We calculated the mean nearest-neighbour distance, density of states near the Fermi level, lattice parameter b and density of 6 crystals of space group Cmmm that contain silicon. The method was rSCAN. The calculations ran in VASP 6.6.1.

```json
[
  {"crystal": "Ti2SiGe", "mean nearest-neighbour distance (Å)": 2.599, "DOS within 0.2 eV of the Fermi level (states/eV per atom)": 0.54, "b (Å)": 4.4280, "density (g/cm³)": 5.36},
  {"crystal": "HfSi", "mean nearest-neighbour distance (Å)": 2.695, "DOS within 0.2 eV of the Fermi level (states/eV per atom)": 0.43, "b (Å)": 4.8191, "density (g/cm³)": 9.80},
  {"crystal": "ZrTi2Si2Ge", "mean nearest-neighbour distance (Å)": 2.612, "DOS within 0.2 eV of the Fermi level (states/eV per atom)": 0.50, "b (Å)": 4.5990, "density (g/cm³)": 5.39},
  {"crystal": "TiSi", "mean nearest-neighbour distance (Å)": 2.626, "DOS within 0.2 eV of the Fermi level (states/eV per atom)": 0.54, "b (Å)": 4.1851, "density (g/cm³)": 4.37},
  {"crystal": "W2SiGe", "mean nearest-neighbour distance (Å)": 2.545, "DOS within 0.2 eV of the Fermi level (states/eV per atom)": 0.62, "b (Å)": 4.5969, "density (g/cm³)": 13.09},
  {"crystal": "ZrSi", "mean nearest-neighbour distance (Å)": 2.725, "DOS within 0.2 eV of the Fermi level (states/eV per atom)": 0.40, "b (Å)": 4.9198, "density (g/cm³)": 5.43}
]
```

Crystals with a larger lattice parameter b mostly have a lower density of states near the Fermi level. An exception is W2SiGe. Its lattice parameter b of 4.5969 Å is larger than the 4.1851 Å of TiSi. Its density of states near the Fermi level of 0.62 states/eV per atom is higher than the 0.54 states/eV per atom of TiSi. Take the 3 crystals that contain titanium. Their lattice parameters b average 4.4040 Å. The remaining crystals average 4.7786 Å.